**Thorium vacancies: density of states near the Fermi level and maximum shift of a host atom**

In the table, 18 thorium vacancies are given with their density of states near the Fermi level and maximum shift of a host atom, which were obtained from r2SCAN calculations in the unnamed plane-wave code.

| crystal | crystal structure | defect | DOS within 0.4 eV of the Fermi level (states/eV per atom) | max. shift of a host atom (Å) |
|---|---|---|---|---|
| Th3Y | Cu3Au type | Th vacancy, cell of 31 atoms | 1.50 | 0.033 |
| Th2Ga | I4/mcm | Th vacancy, cell of 23 atoms | 1.07 | 0.366 |
| Th2Co17 | R-3m | Th vacancy, cell of 37 atoms | 0.92 | 0.083 |
| ThGa | Pnma | Th vacancy (site 2 of 2), cell of 31 atoms | 0.83 | 0.057 |
| ThSi | P6_3/mmc | Th vacancy, cell of 31 atoms | 0.76 | 0.148 |
| ThCu2 | P6/mmm | Th vacancy, cell of 35 atoms | 0.67 | 0.132 |
| ThGaIr | P-62m | Th vacancy, cell of 26 atoms | 0.65 | 0.146 |
| ThRu3B2 | P6/mmm | Th vacancy, cell of 35 atoms | 0.63 | 0.561 |
| ThSi2 | I4_1/amd | Th vacancy, cell of 29 atoms | 0.61 | 0.036 |
| ThPt2 | cubic Laves | Th vacancy, cell of 23 atoms | 0.54 | 0.617 |
| ThRu2Ge2 | I4/mmm | Th vacancy, cell of 24 atoms | 0.49 | 0.066 |
| ThAl2Au2 | P4/nmm | Th vacancy, cell of 29 atoms | 0.45 | 0.106 |
| ThAgPO | P4/nmm | Th vacancy, cell of 31 atoms | 0.35 | 0.242 |
| ThTiB4 | Cmmm | Th vacancy, cell of 23 atoms | 0.33 | 0.166 |
| ThSiS | I4/mmm | Th vacancy, cell of 29 atoms | 0.26 | 0.139 |
| Th3HfPd12 | P-3m1 | Th vacancy (site 1 of 2), cell of 31 atoms | 0.26 | 0.255 |
| ThSbTe | P4/nmm | Th vacancy, cell of 23 atoms | 0.24 | 0.097 |
| ThSc3As4 | Pm-3m | Th vacancy, cell of 31 atoms | 0.19 | 0.094 |

The largest maximum shift of a host atom in the table is found for the Th vacancy in ThPt2 (0.617 Å), the smallest for the Th vacancy in Th3Y (0.033 Å). No clear relation between density of states near the Fermi level and maximum shift of a host atom is seen in this table.